# Computed density, formation energy and effective electron mass, crystals of space group Pm

The table lists density, formation energy and effective electron mass for 7 crystals of space group Pm, calculated with PBE in CP2K.

| crystal | density (g/cm³) | formation energy (eV/atom) | electron mass (mₑ) |
|---|---|---|---|
| Hf3Si3N8 | 6.492 | -1.2333 | 0.621 |
| SiGeSn2O8 | 5.991 | -1.6912 | 0.206 |
| Ca12As3PN4 | 3.048 | -1.0769 | 0.372 |
| Si4GeSnN8 | 4.113 | -0.5366 | 0.420 |
| Ba5Sr3Zn4S12 | 4.160 | -1.7102 | 0.376 |
| ScGa3In4N8 | 5.945 | -0.3004 | 0.083 |
| CsSrI2Cl | 3.490 | -1.9979 | 0.336 |

In this set, the density does not follow the formation energy in any clear way. Of the entries, 4 contain nitrogen. Their formation energy averages -0.7868 eV/atom, that of the others -1.7998 eV/atom.